In this table you will find 11 films with (0001) faces. I computed their surface energy and mean nearest-neighbour distance with MEAM, running LAMMPS 22 Jul 2025.

```
crystal       crystal structure    film  surface energy (J/m²)  mean nearest-neighbour distance (Å)
Pb(0001)                    hcp  14.9 Å                  0.354                                3.433
Li(0001)                   R-3m  22.3 Å                  0.369                                3.063
Ti(0001)                    hcp  18.3 Å                  2.144                                2.899
Ag(0001)                    hcp  14.4 Å                  0.824                                2.852
Pd(0001)               P6_3/mmc   6.8 Å                  1.396                                2.740
Ir(0001)                    hcp   6.7 Å                  2.751                                2.711
Ni(0001)                    hcp   4.1 Å                  1.599                                2.486
Al3Ni2(0001)              P-3m1   4.9 Å                  1.170                                2.417
CoNi3(0001)            P6_3/mmc   4.0 Å                  1.588                                2.414
Fe2Ni(0001)           CdI2 type  12.1 Å                  2.292                                2.412
Fe4Co(0001)                R-3m   4.1 Å                  2.806                                2.363
```

Where the mean nearest-neighbour distance is larger, the surface energy is mostly lower. Not every pair fits. For Ti(0001) and Al3Ni2(0001) the mean nearest-neighbour distance is 2.899 Å and 2.417 Å, the surface energy 2.144 J/m² and 1.170 J/m², so Ti(0001) has the higher surface energy in spite of its larger mean nearest-neighbour distance.

Al3Ni2(0001) and Fe2Ni(0001) have nearly the same mean nearest-neighbour distance (2.417 Å and 2.412 Å), but their surface energy differs clearly: 1.170 J/m² against 2.292 J/m². Of the crystals in the table, Fe4Co(0001) has the highest surface energy (2.806 J/m²) and Pb(0001) the lowest (0.354 J/m²).